### Calculated elastic constant C11 and transverse speed of sound of crystals of space group P6_3mc

Listed here are 15 crystals of space group P6_3mc with their elastic constant C11 and transverse speed of sound. The values were calculated with PET-OMat-S, using UPET 0.3.1.

| crystal | C11 (GPa) | transverse speed of sound (km/s) |
|---|---|---|
| SiPb3 | 33.3 | 0.79 |
| CdCu2O3 | 126.0 | 1.54 |
| Ga4SbN3 | 102.3 | 2.05 |
| ScGaAu | 187.4 | 2.08 |
| Ga2InAs3 | 98.3 | 2.48 |
| Ga4SbAs3 | 100.4 | 2.57 |
| AlGaInAs3 | 102.6 | 2.61 |
| HfNiGe | 262.7 | 2.78 |
| Ga4SbP3 | 122.3 | 3.04 |
| ZrNiGe | 253.2 | 3.26 |
| AlGaInP3 | 125.2 | 3.27 |
| SiGe | 148.3 | 3.76 |
| NbCrAlC | 289.0 | 4.25 |
| TiCrAlC | 274.9 | 4.84 |
| Si2GeC3 | 435.1 | 6.35 |

A higher transverse speed of sound generally goes with a higher elastic constant C11 in this table, with some exceptions. The tendency does not hold for Ga4SbAs3 and CdCu2O3. With a transverse speed of sound of 2.57 km/s, Ga4SbAs3 exceeds CdCu2O3 (1.54 km/s), while its elastic constant C11 of 100.4 GPa is lower than the 126.0 GPa of CdCu2O3. Such calculations leave open whether each of these crystals can be made, and some of them exist only on paper.